Films that contain gallium compared by band gap and surface energy

For 13 films that contain gallium, band gap and surface energy were calculated with PBEsol in the unnamed code and are tabulated below.

```
crystal            crystal structure    film  band gap (eV)  surface energy (J/m²)
AlGa2SbAs2(11-20)               P3m1   8.2 Å           0.79                   0.61
Ga2HgSe2(010)                   C2/m   9.3 Å           0.83                   0.51
GaInSbN(11-20)                   R3m   5.8 Å           0.00                   0.50
GaP(110)                 zinc blende  13.5 Å           0.84                   0.89
AlGa8Ni6(0001)                   R-3   9.7 Å           0.00                   1.60
AlGa3As2P2(010)                   Cm   3.9 Å           1.71                   0.65
Ga4SbAsP2(11-20)                 R3m   4.0 Å           1.55                   0.52
Al4GaCo5(110)                 P4/mmm   8.0 Å           0.00                   2.30
Ga2InP3(10-10)                P6_3mc  10.2 Å           1.00                   0.64
Ga5AsP3N(100)                   Imm2   7.5 Å           0.44                   0.78
GaAlAs2(11-20)                   R3m  14.0 Å           0.71                   0.77
GaBiTeO6(11-20)                 P312  10.4 Å           2.05                   1.08
GaAs(11-20)                 wurtzite   8.0 Å           1.37                   0.60
```

Sorting by band gap reveals no consistent pattern in the surface energy. Al4GaCo5(110) has the highest surface energy (2.30 J/m²), GaInSbN(11-20) the lowest (0.50 J/m²). The 5 crystals that contain aluminium have a mean surface energy of 1.19 J/m², against 0.69 J/m² for the rest.